The distance to the site's neighbours and density of states near the Fermi level of point defects in crystals that contain hafnium

For a first look at point defects in crystals that contain hafnium, the table shows the distance to the site's neighbours and density of states near the Fermi level of 10 of them, as calculated with LDA in VASP 6.6.1.

```json
[
  {"crystal": "HfC", "crystal structure": "rock salt", "defect": "6.25% Nb", "mean distance to neighbours (Å)": 2.254, "DOS within 0.4 eV of the Fermi level (states/eV per atom)": 0.16},
  {"crystal": "Hf4C3N", "crystal structure": "Pm-3m", "defect": "Se-doped, cell of 32 atoms", "mean distance to neighbours (Å)": 2.472, "DOS within 0.4 eV of the Fermi level (states/eV per atom)": 0.20},
  {"crystal": "HfTaC2", "crystal structure": "R-3m", "defect": "12.5% Cl", "mean distance to neighbours (Å)": 2.479, "DOS within 0.4 eV of the Fermi level (states/eV per atom)": 0.21},
  {"crystal": "ZrHf3N4", "crystal structure": "Imm2", "defect": "8.33% Pb", "mean distance to neighbours (Å)": 2.437, "DOS within 0.4 eV of the Fermi level (states/eV per atom)": 0.25},
  {"crystal": "HfTi2CN2", "crystal structure": "P-3m1", "defect": "Mo-doped, cell of 24 atoms", "mean distance to neighbours (Å)": 2.182, "DOS within 0.4 eV of the Fermi level (states/eV per atom)": 0.30},
  {"crystal": "HfNbCN", "crystal structure": "R3m", "defect": "S-doped, cell of 28 atoms", "mean distance to neighbours (Å)": 2.429, "DOS within 0.4 eV of the Fermi level (states/eV per atom)": 0.32},
  {"crystal": "HfTeSe", "crystal structure": "–", "defect": "25% Nb, sheet", "mean distance to neighbours (Å)": 2.696, "DOS within 0.4 eV of the Fermi level (states/eV per atom)": 0.37},
  {"crystal": "HfAl2W3C2", "crystal structure": "P3m1", "defect": "Hg-doped, cell of 32 atoms", "mean distance to neighbours (Å)": 2.937, "DOS within 0.4 eV of the Fermi level (states/eV per atom)": 0.43},
  {"crystal": "Hf2Ru2AsP", "crystal structure": "P-6", "defect": "Pb-doped, cell of 36 atoms", "mean distance to neighbours (Å)": 2.783, "DOS within 0.4 eV of the Fermi level (states/eV per atom)": 0.50},
  {"crystal": "Hf2Al3Au", "crystal structure": "R-3m", "defect": "12.5% Zr", "mean distance to neighbours (Å)": 3.094, "DOS within 0.4 eV of the Fermi level (states/eV per atom)": 0.64}
]
```

Of all the crystals in the table, Hf2Al3Au with 12.5% Zr has the highest density of states near the Fermi level, 0.64 states/eV per atom, and HfC with 6.25% Nb has the lowest, 0.16 states/eV per atom. As a general tendency, the distance to the site's neighbours is larger where the density of states near the Fermi level is higher. Here is one case that does not fit: the density of states near the Fermi level is 0.30 states/eV per atom for Mo-doped HfTi2CN2 and 0.20 states/eV per atom for Se-doped Hf4C3N, while the distance to the site's neighbours is 2.182 Å for Mo-doped HfTi2CN2 and 2.472 Å for Se-doped Hf4C3N, so Mo-doped HfTi2CN2 has the smaller distance to the site's neighbours of the two. Likewise, S-doped HfNbCN has a higher density of states near the Fermi level than HfTaC2 with 12.5% Cl (0.32 states/eV per atom and 0.21 states/eV per atom), and still its distance to the site's neighbours (2.429 Å) is smaller than that of HfTaC2 with 12.5% Cl (2.479 Å). The crystals that contain carbon, 6 in all, have a mean density of states near the Fermi level of 0.27 states/eV per atom, while the other crystals have a mean of 0.44 states/eV per atom.